Values of electron affinity and ionisation energy for 6 sheets that contain selenium follow. They were calculated with r2SCAN in GPAW. The crystal structures had been relaxed with r2SCAN+D3(BJ) before these calculations.

```
crystal,form,electron affinity (eV),ionisation energy (eV)
Sn2Se3S,2 layers,5.20,6.296
InSe,2 layers,4.42,5.906
HfSe2,2 layers,4.97,5.880
Bi2Se3,3 layers,5.04,5.761
AlSe,4 layers,3.92,5.580
WSeS,2 layers,3.44,4.721
```

The ionisation energy ranges from 4.721 eV for WSeS to 6.296 eV for Sn2Se3S. Where the ionisation energy is higher, the electron affinity is mostly larger as well. Compared with Bi2Se3, InSe has the higher ionisation energy (5.906 eV against 5.761 eV), yet its electron affinity of 4.42 eV is smaller than the 5.04 eV of Bi2Se3.